### Table of densities of states near the Fermi level for crystals of space group R-3m

The following table covers 14 crystals of space group R-3m. Their densities of states near the Fermi level are not measured values but results of PBE calculations that I carried out with VASP. I obtained the mean atomic mass from the formula, not from the calculations.

```
crystal   mean atomic mass (u)  DOS within 0.2 eV of the Fermi level (states/eV per atom)
CdAu4                   180.06                                                       0.30
LaHgTe2                 148.68                                                       0.67
AlPd3Pb2                126.77                                                       0.54
InCd3                   113.01                                                       0.38
Ga6AgAu                  90.40                                                       0.36
ZrHf4N5                  87.52                                                       0.31
Zn2SbBr                  83.11                                                       0.28
NbCu                     78.23                                                       0.89
Zn                       65.38                                                       0.29
Ti2Co3Ag                 63.40                                                       1.52
Fe4CoNi2                 57.10                                                       1.14
Nb2AlC                   56.20                                                       0.56
TiCo                     53.40                                                       1.07
Sc2SeC                   45.22                                                       0.09
```

Across this set, the density of states near the Fermi level gives no reliable indication of the mean atomic mass. Among these crystals, the density of states near the Fermi level reaches its maximum of 1.52 states/eV per atom for Ti2Co3Ag and its minimum of 0.09 states/eV per atom for Sc2SeC.